# Calculated density, formation energy, minimum direct gap and mean nearest-neighbour distance for crystals of space group R-3m

For each of 12 crystals of space group R-3m, the density, formation energy, minimum direct gap and mean nearest-neighbour distance were calculated with PBE, using VASP, and are entered in the table.

| crystal | density (g/cm³) | formation energy (eV/atom) | minimum direct gap (eV) | mean nearest-neighbour distance (Å) |
|---|---|---|---|---|
| Pb5SeS4 | 7.46 | -0.55 | 0.472 | 3.016 |
| RbBiO2 | 7.06 | -1.25 | 1.634 | 2.583 |
| Al2O3 | 1.44 | -2.44 | 2.740 | 1.686 |
| Rb2CdSe2O6 | 4.47 | -1.28 | 3.639 | 2.030 |
| KLaCl4 | 2.86 | -2.29 | 4.017 | 2.927 |
| TlBiTe2 | 7.65 | -0.31 | 0.460 | 3.251 |
| Li4AgF5 | 3.99 | -2.55 | 2.410 | 2.087 |
| Pb7Se5S2 | 7.77 | -0.56 | 0.443 | 3.066 |
| K5AuSb2 | 3.48 | -0.48 | 0.954 | 3.264 |
| Na2HCl | 1.80 | -0.97 | 4.069 | 2.623 |
| KSbS2 | 3.51 | -0.69 | 1.403 | 2.904 |
| InCu7O4 | 5.93 | -0.40 | 0.333 | 1.914 |

Pb7Se5S2 has the highest density, at 7.77 g/cm³. Al2O3 has the lowest, at 1.44 g/cm³. The minimum direct gap broadly runs against the density: a higher density usually comes with a smaller minimum direct gap. Compare Rb2CdSe2O6 with K5AuSb2: Rb2CdSe2O6 has the higher density (4.47 g/cm³ against 3.48 g/cm³) but the larger minimum direct gap (3.639 eV against 0.954 eV). The 3 crystals that contain selenium have a mean density of 6.57 g/cm³, the others one of 4.19 g/cm³. Measured volumes are usually a little smaller than those from PBE, so its densities run slightly low.